## Calculated band gaps of crystals that contain bismuth

For 7 crystals that contain bismuth, the band gaps were calculated with GLLB-SC, using GPAW 26.7.0, and are collected in the following table. Before these calculations, the structures were relaxed with HSE06. Unlike the other columns, the mean atomic mass follows from the formula and not from the calculations.

| crystal | band gap (eV) | mean atomic mass (u) |
|---|---|---|
| Ge2Bi2Se5 (Cm) | 0.90 | 106.5 |
| Ge2Bi2S5 (Cm) | 1.33 | 80.4 |
| BiVO4 (I4_1/amd) | 3.92 | 54.0 |
| Na2BiSbO4 (C2) | 2.77 | 55.1 |
| BiO2 (C2/c) | 2.63 | 80.3 |
| Ba2TaBiO6 (C2/m) | 4.31 | 76.1 |
| Cs2AgBiCl6 (Fm-3m) | 3.38 | 79.5 |

- Of all crystals listed, Ba2TaBiO6 has the largest band gap, at 4.31 eV, and Ge2Bi2Se5 the smallest, at 0.90 eV.
- Where the mean atomic mass is higher, the band gap is mostly smaller.
- This does not hold for Ba2TaBiO6 and BiVO4. The mean atomic mass of Ba2TaBiO6 is higher (76.1 u against 54.0 u), but its band gap is larger, at 4.31 eV against 3.92 eV.
- Similar values of mean atomic mass, 80.4 u for Ge2Bi2S5 and 79.5 u for Cs2AgBiCl6, go here with clearly different band gaps: 1.33 eV and 3.38 eV.
- The mean band gap is 3.41 eV among the 4 crystals that contain oxygen and 1.87 eV among the others.